## Calculated elastic constant C12, formation energy and elastic constant C13 for crystals that contain zinc

Below are elastic constant C12, formation energy and elastic constant C13 for 10 crystals that contain zinc. The values come from WC calculations run in SIESTA 5.4.2. These results say nothing about whether each crystal can be made. A few exist only on paper.

| crystal | C12 (GPa) | formation energy (eV/atom) | C13 (GPa) |
|---|---|---|---|
| Zn3CdSeS3 (P3m1) | 52.9 | -0.70 | 45.09 |
| Zn3Cd2Se2S3 (R3m) | 45.6 | -0.63 | 40.78 |
| ZnSnS2 (R-3m) | 60.7 | -0.62 | 64.70 |
| ZnAlPSe (R3m) | 48.5 | -0.59 | 40.19 |
| ZnHgS2 (P6_3mc) | 52.4 | -0.53 | 50.81 |
| ZnPbTeSe (P3m1) | 27.1 | -0.28 | 30.65 |
| Zn2AsI (R3m) | 35.5 | -0.24 | 12.60 |
| Zn3Au (P-6m2) | 107.4 | -0.08 | 86.13 |
| ZnSiTe3 (R3c) | 55.5 | 0.02 | 44.83 |
| ZnSnSb2 (I-42d) | 38.5 | 0.06 | 37.22 |

No clear link between formation energy and elastic constant C13 appears here. The formation energy ranges from -0.70 eV/atom for Zn3CdSeS3 to 0.06 eV/atom for ZnSnSb2.